Calculated minimum direct gaps of crystals that contain ruthenium

We calculated the minimum direct gaps of 9 crystals that contain ruthenium. The method was r2SCAN+rVV10, and the runs were done in VASP. One point on the geometry. The structures come from an earlier relaxation with PBEsol. The mean atomic mass is the exception among the columns. It follows from the formula alone.

```
crystal,structure,mean atomic mass (u),minimum direct gap (eV)
RuP2,Pnnm,54.34,1.16
RuS2,Pa-3,55.06,0.97
Ru2Si3,P-4c2,57.28,0.49
RuSi,P2_13,64.58,0.40
Ru2SiGe,P2_1,75.71,0.34
RuAs2,Pnnm,83.64,0.96
RuSe2,Pa-3,86.34,0.62
RuGe,P2_13,86.85,0.32
RuTe2,Pa-3,118.76,0.34
```

RuP2 has the largest minimum direct gap here, 1.16 eV. RuGe has the smallest, 0.32 eV. The minimum direct gap and the mean atomic mass tend to go opposite ways. A larger minimum direct gap usually comes with a lower mean atomic mass. There can be exceptions.

RuAs2 and Ru2Si3 break the pattern. The minimum direct gap of RuAs2 is larger: 0.96 eV against 0.49 eV. But its mean atomic mass is higher: 83.64 u against 57.28 u. Compare RuS2 and RuAs2. Their minimum direct gap is nearly the same, 0.97 eV and 0.96 eV. Their mean atomic mass is clearly different, 55.06 u and 83.64 u. Group the crystals. The 3 that contain silicon have a mean minimum direct gap of 0.41 eV. The remaining ones have a mean of 0.73 eV. Here is a series where one element moves down a group: RuS2 0.97 eV, RuSe2 0.62 eV, RuTe2 0.34 eV. The minimum direct gap goes down every time.